### Computed transverse speed of sound and elastic constant C33 of crystals that contain carbon

The table below lists the transverse speed of sound and elastic constant C33 of 17 crystals that contain carbon, calculated with PET-OMat-S in UPET.

| crystal | transverse speed of sound (km/s) | C33 (GPa) |
|---|---|---|
| SiC (R-3m) | 8.004 | 691.9 |
| SiC (P6_3mc) | 7.640 | 531.5 |
| Si4GeC5 (P3m1) | 6.808 | 503.4 |
| Ti2VCN2 (I4mm) | 5.646 | 509.5 |
| Ti2CrWC4 (R-3m) | 4.446 | 428.8 |
| Ta2Nb3V2C7 (R3m) | 4.410 | 488.0 |
| HfTiC2 (P4/mmm) | 4.198 | 478.5 |
| HfNb2CrC4 (R3m) | 4.189 | 401.9 |
| Ti2AlW2C3 (P3m1) | 3.882 | 357.6 |
| HfTa2C3 (P-3m1) | 3.714 | 493.3 |
| ZrHf6C4N3 (R3m) | 3.653 | 428.4 |
| ZrTiWC2 (R3m) | 3.618 | 369.3 |
| TaNbCr2C2 (P3m1) | 3.266 | 394.0 |
| HfTiC (R3m) | 2.675 | 216.3 |
| GeSn3C2 (P6_3mc) | 2.392 | 133.4 |
| HfTaC2 (P-4m2) | 2.385 | 249.2 |
| Zr2NbC (P6_3/mmc) | 1.921 | 227.8 |

Crystals with a higher transverse speed of sound tend to have a higher elastic constant C33 as well. Not every pair fits. Take Ti2CrWC4 (transverse speed of sound 4.446 km/s, elastic constant C33 428.8 GPa) and HfTa2C3 (transverse speed of sound 3.714 km/s, elastic constant C33 493.3 GPa): Ti2CrWC4 has the higher transverse speed of sound, yet its elastic constant C33 is lower. The elastic constant C33 ranges from 133.4 GPa for GeSn3C2 to 691.9 GPa for SiC (R-3m).